**The mean nearest-neighbour distance and density of crystals of three elements**

For 12 crystals of three elements, the table shows the mean nearest-neighbour distance and density. These were obtained from PBEsol calculations in SIESTA.

```
crystal,structure,mean nearest-neighbour distance (Å),density (g/cm³)
SrMg2Sb2,P-3m1,2.97,4.22
Ta3NbBi4,C2,2.86,13.46
InAuPd,half-Heusler,2.71,11.28
CaPd2As2,I4/mmm,2.65,7.09
HfNbAs4,Cm,2.64,8.47
Al4SbAs3,Amm2,2.50,3.80
TaVP2,Imm2,2.42,8.53
GaCuSe2,P3m1,2.40,5.37
MgHg3O4,Cmmm,2.24,11.00
Ta4NbN5,Amm2,2.21,13.84
KWO3,cubic perovskite,2.12,7.46
RuWO4,Cmmm,1.96,8.98
```

No clear link between the mean nearest-neighbour distance and the density can be seen here. If only the 3 crystals that contain tantalum are counted, the mean density is 11.94 g/cm³. The other crystals give a mean of 7.52 g/cm³.